Calculated density of states near the Fermi level and change in volume per atom of point defects in crystals that contain aluminium

The density of states near the Fermi level and change in volume per atom reported here for 12 point defects in crystals that contain aluminium are calculated values. I obtained them with HSEsol, as implemented in the unnamed plane-wave code, and list them in the table.

| crystal | crystal structure | defect | DOS within 0.4 eV of the Fermi level (states/eV per atom) | change in volume (%) |
|---|---|---|---|---|
| AlCo2Si2 | P-3m1 | Cu-doped, cell of 30 atoms | 0.185 | 1.153 |
| NbAl3 | I4/mmm | Hg-doped, cell of 36 atoms | 0.177 | 0.957 |
| AlPt | P2_13 | 12.5% Mn | 0.165 | 1.708 |
| ZrAl2Ga | I4/mmm | Sn-doped, cell of 36 atoms | 0.241 | 1.031 |
| TiAl3 | Cu3Au type | Zn-doped, cell of 32 atoms | 0.416 | -0.381 |
| Al2WMo5 | P-4m2 | Ti-doped, cell of 32 atoms | 0.314 | 0.000 |
| Ti2AlC | P6_3/mmc | 25% Sn | 0.265 | 1.667 |
| AlPt3 | P4/mbm | 25% Zn | 0.441 | 0.033 |
| Nb2AlMo2C3 | P6_3/mmc | 6.25% W | 0.350 | 0.006 |
| AlRu | CsCl type | Mg-doped, cell of 32 atoms | 0.608 | 0.666 |
| Nb4Al3 | P6/mmm | Hf-doped, cell of 28 atoms | 0.595 | 0.842 |
| Al3Rh2Ru | P4/mmm | Pb-doped, cell of 24 atoms | 0.153 | 3.253 |

On the whole, the density of states near the Fermi level falls as the change in volume per atom rises: where the change in volume per atom is larger, the density of states near the Fermi level is mostly lower. An exception is Hf-doped Nb4Al3: its change in volume per atom of 0.842 % is larger than that of Ti-doped Al2WMo5 (0.000 %), but its density of states near the Fermi level is higher, 0.595 states/eV per atom compared with 0.314 states/eV per atom. The comparison of Ti2AlC with 25% Sn with Hg-doped NbAl3 runs against the tendency too: the change in volume per atom is larger for Ti2AlC with 25% Sn (1.667 %) than for Hg-doped NbAl3 (0.957 %), but the density of states near the Fermi level of Ti2AlC with 25% Sn (0.265 states/eV per atom) is higher than the 0.177 states/eV per atom I calculate for Hg-doped NbAl3.